This entry lists 16 crystals that contain phosphorus together with their elastic constant C12 and shear modulus, which I obtained from PBEsol calculations in GPAW.

| crystal | C12 (GPa) | shear modulus (GPa) |
|---|---|---|
| Al4As3P (I-42m) | 57 | 40.8 |
| Al2SbP (P-4m2) | 29 | 35.8 |
| In2AsP (I-42d) | 49 | 29.8 |
| BP (zinc blende) | 82 | 163.0 |
| In3CuP2Te2 (P-4m2) | 32 | 25.4 |
| TaP (WC type) | 127 | 134.2 |
| Be2SiGeP4 (I-4) | 60 | 66.9 |
| LiZnPSe4 (I-4) | 14 | 11.4 |
| Al4Sb2AsP (P3m1) | 43 | 32.8 |
| NaZnP (half-Heusler) | 28 | 20.5 |
| InPO4 (I4_1/amd) | 42 | 61.0 |
| CsCd4P3 (P4/mmm) | 18 | 18.2 |
| In3AuP2Te2 (P-4m2) | 37 | 20.8 |
| BeGeAsP (R3m) | 57 | 51.1 |
| AlInBiP (P3m1) | 40 | 24.5 |
| Sr2PCl (R-3m) | 22 | 21.0 |

The shear modulus ranges from 11.4 GPa for LiZnPSe4 to 163.0 GPa for BP. On the whole, the elastic constant C12 is higher where the shear modulus is higher. Compare Al2SbP with AlInBiP: the first has the higher shear modulus (35.8 GPa against 24.5 GPa) and still the lower elastic constant C12 (29 GPa against 40 GPa). I see the same kind of exception for InPO4 and Al4As3P. With 61.0 GPa, InPO4 has a higher shear modulus than Al4As3P with 40.8 GPa, but its elastic constant C12 of 42 GPa is lower than the 57 GPa of Al4As3P.